## Calculated Young's modulus and elastic constant C12 for crystals of space group P-6m2

The table lists Young's modulus and elastic constant C12 for 8 crystals of space group P-6m2, calculated with PET-OMat-S in UPET 0.3.1.

\begin{tabular}{lrr}
\hline
crystal & Young's modulus (GPa) & C12 (GPa) \\
\hline
In2CoNiCu2 & 41 & 152.22 \\
Ca2Y2As2C & 65 & 54.28 \\
Ag3Rh & 106 & 102.95 \\
Ti4ZnPbC2 & 177 & 75.16 \\
Co9Mo & 212 & 166.39 \\
Ti2MoSiC2 & 311 & 108.34 \\
TaCo6W & 318 & 173.46 \\
Cr4MoN5 & 441 & 217.78 \\
\hline
\end{tabular}

- The elastic constant C12 ranges from 54.28 GPa for Ca2Y2As2C to 217.78 GPa for Cr4MoN5.
- Where the elastic constant C12 is higher, the Young's modulus is mostly higher as well.
- Against this tendency, In2CoNiCu2 has a higher elastic constant C12 than Ti4ZnPbC2 (152.22 GPa against 75.16 GPa) and still a lower Young's modulus (41 GPa against 177 GPa).
- Of the crystals listed, 3 contain carbon. Their mean elastic constant C12 is 79.26 GPa, compared with 162.56 GPa for the others.